### A table of films with (110) faces that contain rhodium with their work function and density of states near the Fermi level

Below are 7 films with (110) faces that contain rhodium. Their work function and density of states near the Fermi level come from PBE calculations carried out in VASP. Before these calculations, the crystal structures had been relaxed with PBEsol.

\begin{tabular}{lrrrr}
\hline
crystal & crystal structure & film & work function (eV) & DOS within 0.2 eV of the Fermi level (states/eV per atom) \\
\hline
FePdRh2(110) & – & 8 Å, Fe at the surface & 4.75 & 1.3 \\
Al2RhOs(110) & Heusler & 4.2 Å & 4.82 & 1.2 \\
Li2GaRh(110) & F-43m & 8.4 Å & 3.60 & 0.4 \\
YRh(110) & CsCl type & 9.6 Å & 3.56 & 0.6 \\
PdRh(110) & – & 8 Å, Pd at the surface & 5.09 & 1.8 \\
Ti5Al3Rh2(110) & – & 10 Å, Rh at the surface & 3.93 & 1.0 \\
Al2CuRh(110) & P4/mmm & 6.3 Å & 4.67 & 0.4 \\
\hline
\end{tabular}

Comparing any two crystals, the one with the higher density of states near the Fermi level usually has the larger work function too. YRh(110) and Al2CuRh(110) go against this tendency: YRh(110) has the higher density of states near the Fermi level (0.6 states/eV per atom against 0.4 states/eV per atom), yet its work function, 3.56 eV, is smaller than that of Al2CuRh(110), 4.67 eV.